Computed maximum atomic spin moment and maximum gap near the Fermi level of point defects in crystals that contain oxygen

We calculated the maximum atomic spin moment and maximum gap near the Fermi level of 8 point defects in crystals that contain oxygen with LAK. The calculations were run in VASP, and the results are collected in the table below. The crystal structures were relaxed beforehand with PBE, a different method from the one used for the values here.

| crystal | crystal structure | defect | max. spin moment of an atom (μB) | max. gap near the Fermi level (eV) |
|---|---|---|---|---|
| CeO2 | fluorite | F interstitial, cell of 25 atoms | 0.086 | 1.964 |
| Mg2GeSnO6 | R3 | Sb-doped, cell of 40 atoms | 0.245 | 2.030 |
| BaSrTi2O6 | P4mm | Ti vacancy (6-fold site), cell of 39 atoms | 0.404 | 2.090 |
| Cs2SrV4O12 | P4/mmm | 8.33% F | 0.440 | 2.253 |
| MgTiB2O6 | R-3 | In-doped, cell of 40 atoms | 0.303 | 3.063 |
| ZrHf3O8 | P1 | Hf vacancy (site 1 of 3), cell of 23 atoms | 0.709 | 3.538 |
| Sr2TaAlO6 | Fm-3m | Sr-on-Ta antisite, cell of 40 atoms | 0.284 | 4.066 |
| MgO | rock salt | Mg vacancy, cell of 53 atoms | 0.187 | 5.459 |

No clear connection between the maximum atomic spin moment and the maximum gap near the Fermi level can be seen in these data. Among these crystals the maximum gap near the Fermi level is largest for the Mg vacancy in MgO and smallest for the F interstitial in CeO2, with values of 5.459 eV and 1.964 eV.